# A survey of degree of spin polarisation near the Fermi level, volume per atom and net spin moment per atom in crystals that contain manganese

This table gathers the degree of spin polarisation near the Fermi level, volume per atom and net spin moment per atom of 9 crystals that contain manganese, all computed at the PBE level with GPAW.

| crystal | structure | degree of spin polarisation (%) | volume per atom (Å³) | net moment per atom (μB) |
|---|---|---|---|---|
| MnCdTe2 | P4/mmm | 45.14 | 26.55 | 1.197 |
| Mn3CoTe4 | P-3m1 | 23.73 | 21.28 | 1.643 |
| Sc3Mn3Sn2 | P-6m2 | 34.34 | 18.96 | 1.022 |
| MnAgSi | half-Heusler | 69.02 | 18.08 | 1.334 |
| MnInPt | P6_3/mmc | 34.92 | 17.41 | 1.302 |
| MnFe2Pd3 | P2/m | 51.35 | 14.25 | 1.792 |
| MnCoPd2 | Pmmm | 62.09 | 14.11 | 1.586 |
| Mn2FePt | P4/mmm | 53.75 | 13.04 | 1.759 |
| MnFe2 | Cmmm | 49.61 | 11.33 | 1.744 |

The largest volume per atom in the table belongs to MnCdTe2 (26.55 Å³), the smallest to MnFe2 (11.33 Å³). A larger net spin moment per atom usually goes along with a smaller volume per atom, although the pattern is not strict.

The tendency does not hold everywhere. For Mn3CoTe4, the net spin moment per atom is 1.643 μB, above the 1.302 μB of MnInPt, but the volume per atom of Mn3CoTe4, 21.28 Å³, is larger than that of MnInPt, 17.41 Å³. A further departure from the trend concerns MnFe2Pd3 and MnFe2. Although the net spin moment per atom of MnFe2Pd3 is larger, at 1.792 μB compared with 1.744 μB, its volume per atom is larger, with 14.25 Å³ against 11.33 Å³ for MnFe2. The 3 crystals that contain iron have a mean volume per atom of 12.87 Å³, the others one of 19.40 Å³.